# Computed lattice parameter a, lattice parameter b and formation energy for crystals of space group Pmc2_1 that contain germanium

Calculations with PBEsol in SIESTA provided the lattice parameter a, lattice parameter b and formation energy of 7 crystals of space group Pmc2_1 that contain germanium, which are listed in the table below. The mean atomic mass in the table is not a calculated result but follows directly from the chemical formula.

| crystal | a (Å) | b (Å) | formation energy (eV/atom) | mean atomic mass (u) |
|---|---|---|---|---|
| Pd2SiGe | 3.47 | 6.239 | −0.528 | 78.39 |
| Pt2SiGe | 3.68 | 6.020 | −0.582 | 122.72 |
| Co2SiGe | 3.00 | 5.996 | −0.385 | 54.65 |
| NiPtGe2 | 3.56 | 5.993 | −0.391 | 99.76 |
| CoNiSiGe | 3.20 | 5.828 | −0.440 | 54.59 |
| Ni2SiGe | 3.40 | 5.606 | −0.426 | 54.53 |
| ZnCdGeO4 | 2.99 | 5.327 | −1.468 | 44.92 |

Crystals with a larger lattice parameter a tend to have a higher mean atomic mass as well. The trend does not hold for Ni2SiGe and Co2SiGe. Although the lattice parameter a of Ni2SiGe is larger, at 3.40 Å compared with 3.00 Å, its mean atomic mass is lower: 54.53 u against 54.65 u. Among these crystals, Pt2SiGe has the largest lattice parameter a, at 3.68 Å, and ZnCdGeO4 the smallest, at 2.99 Å. When one element is exchanged for the next member further down its group, as in Ni2SiGe 3.40 Å, Pd2SiGe 3.47 Å, Pt2SiGe 3.68 Å, the lattice parameter a grows each time.